Mean nearest-neighbour distance and formation energy computed for a set of crystals of space group I4mm

Below are the mean nearest-neighbour distance and formation energy of 15 crystals of space group I4mm. They were calculated with VASP, using LDA. Unlike the other columns, the mean atomic mass was obtained from the formula alone.

| crystal | mean nearest-neighbour distance (Å) | mean atomic mass (u) | formation energy (eV/atom) |
|---|---|---|---|
| LaMgScO4 | 1.963 | 38.88 | -3.370 |
| SrLi2TaNbO7 | 2.017 | 40.61 | -3.064 |
| BaVZnO4 | 2.003 | 45.38 | -2.296 |
| WSnO5 | 1.851 | 54.65 | -1.996 |
| Ti2NbC2N | 2.101 | 37.78 | -1.247 |
| RbCaLi2Se4 | 2.714 | 56.91 | -1.233 |
| LaRhSi3 | 2.508 | 65.22 | -0.901 |
| Ba4BiSb | 3.516 | 146.68 | -0.863 |
| HfTaNbC3 | 2.218 | 81.40 | -0.787 |
| HfTi3Ge2 | 2.637 | 77.89 | -0.701 |
| MgCd4Te2S3 | 2.627 | 82.53 | -0.571 |
| SrMg2InGe | 2.838 | 64.74 | -0.450 |
| Cd4SnTe2S3 | 2.679 | 91.97 | -0.410 |
| ZnCd4Te2S3 | 2.575 | 86.64 | -0.370 |
| WSiGe | 2.613 | 94.85 | -0.212 |

At -0.212 eV/atom, WSiGe showed the highest formation energy of the table. LaMgScO4 showed the lowest formation energy, at -3.370 eV/atom. As a tendency, the mean atomic mass was higher for crystals with a higher formation energy. Against this tendency, the mean atomic mass of SrMg2InGe (64.74 u) was lower than that of Ba4BiSb (146.68 u), even though its formation energy was higher (-0.450 eV/atom against -0.863 eV/atom). The mean formation energy was -2.681 eV/atom for the 4 crystals that contain oxygen, and -0.704 eV/atom for the rest.